For 10 point defects in crystals that contain bromine we computed the outward shift of the neighbours and maximum shift of a host atom at the rVV10 level in the unnamed plane-wave code. The results are given in the following table.

| crystal | crystal structure | defect | mean outward shift of neighbours (Å) | max. shift of a host atom (Å) |
|---|---|---|---|---|
| In2Bi2As3Br3 | – | Br vacancy (site 3 of 3), sheet, cell of 19 atoms | -1.1 | 1.573 |
| MgGe2Br6 | P-3m1 | Mg-on-Ge antisite, cell of 36 atoms | -0.1 | 0.133 |
| SbBr3O | C2/m | Br vacancy (site 2 of 3), cell of 29 atoms | -0.1 | 0.357 |
| Ge3I5Br | P3m1 | Ge vacancy (site 3 of 3), cell of 35 atoms | -0.1 | 0.126 |
| ThBaBr6 | Pmma | Br vacancy (7-fold site), cell of 31 atoms | 0.0 | 0.461 |
| FeBr3 | R-3 | Fe vacancy, −2.4% biaxial strain in the (0001) plane, cell of 31 atoms | 0.0 | 0.231 |
| Mo2SBr2 | Cmcm | Br-on-S antisite (6-fold site), cell of 30 atoms | 0.1 | 0.156 |
| Ru2Br3Cl3 | Amm2 | Br vacancy (site 2 of 2), cell of 31 atoms | 0.1 | 0.189 |
| BiBrO | P4/nmm | Bi vacancy, cell of 23 atoms | 0.2 | 0.234 |
| ThCa2HfBr12 | Pmm2 | Br vacancy (site 1 of 8), cell of 31 atoms | 0.2 | 0.247 |

Of all the crystals listed, the Br vacancy in In2Bi2As3Br3 has the largest maximum shift of a host atom at 1.573 Å, while the Ge vacancy in Ge3I5Br has the smallest at 0.126 Å. Comparing the maximum shift of a host atom with the outward shift of the neighbours across the table shows no clear pattern.